Mean nearest-neighbour distance and work function for films with (0001) faces that contain indium

This section collects mean nearest-neighbour distance and work function for 10 films with (0001) faces that contain indium. All values are my own PBEsol results from GPAW.

```
crystal          crystal structure                     film  mean nearest-neighbour distance (Å)  work function (eV)
Ga2InPt2(0001)                   –  10 Å, In at the surface                               2.5809                3.77
Ga3In(0001)                      –  12 Å, In at the surface                               2.6814                4.27
In3Ni2(0001)                 P-3m1                   15.8 Å                               2.6199                4.29
Li3Zn2In4(0001)                  –   9 Å, Zn at the surface                               2.7521                4.36
In2Ag(0001)                      –   7 Å, In at the surface                               2.8521                3.76
InCu2Sn2(0001)                   –  13 Å, In at the surface                               2.6175                4.05
InC(0001)                 P6_3/mmc                   12.5 Å                               2.2227                4.44
In2Ag2Sb(0001)                   –  12 Å, Sb at the surface                               2.8207                4.34
In3Ag2(0001)                     –  12 Å, In at the surface                               2.8627                4.16
InMo3Te3(0001)              P6_3/m                    4.6 Å                               2.7042                4.55
```

The mean nearest-neighbour distance ranges from 2.2227 Å for InC(0001) to 2.8627 Å for In3Ag2(0001). Sorting by mean nearest-neighbour distance does not bring the work function into any clear order.